# Table of effective electron mass and density for a set of crystals of space group P1

Using VASP with PBE, we computed the effective electron mass and density for a set of 12 crystals of space group P1, listed in the table that follows.

| crystal | electron mass (mₑ) | density (g/cm³) |
|---|---|---|
| Ga5Sb2AsP2 | 0.029 | 4.90 |
| AlGa2In3N6 | 0.099 | 6.09 |
| Ga3In5O12 | 0.144 | 6.99 |
| SiGe4SnN8 | 0.207 | 5.48 |
| MgZn3Si2Ge2N8 | 0.262 | 4.94 |
| CdSiGeSnO7 | 0.291 | 5.18 |
| MgZn3Si4N8 | 0.333 | 4.34 |
| Sc2Al3InN6 | 0.372 | 4.04 |
| Na7LiB4O10 | 0.540 | 2.42 |
| Hf2Sn2TeSe4S3 | 0.605 | 4.54 |
| AlInP6O18 | 0.732 | 3.02 |
| Li3SbTe4O12 | 1.083 | 4.74 |

The density spans from 2.42 g/cm³ for Na7LiB4O10 up to 6.99 g/cm³ for Ga3In5O12. The effective electron mass and the density pull in opposite directions. A larger effective electron mass usually means a lower density. Compare SiGe4SnN8 with Ga5Sb2AsP2: the effective electron mass is larger for SiGe4SnN8 (0.207 mₑ against 0.029 mₑ), while the density is higher (5.48 g/cm³ against 4.90 g/cm³). Li3SbTe4O12 and Sc2Al3InN6 break the pattern as well: Li3SbTe4O12 has the larger effective electron mass (1.083 mₑ against 0.372 mₑ), yet its density is higher than that of Sc2Al3InN6 (4.74 g/cm³ against 4.04 g/cm³). For the 3 entries that contain gallium, the mean density comes to 5.99 g/cm³, while the remaining crystals average 4.30 g/cm³.

With PBE, volumes are usually a bit larger than measured, so the densities here are likely a bit low. Not every crystal here is known to be makeable. Calculations of this kind can't settle that, and some exist only on paper.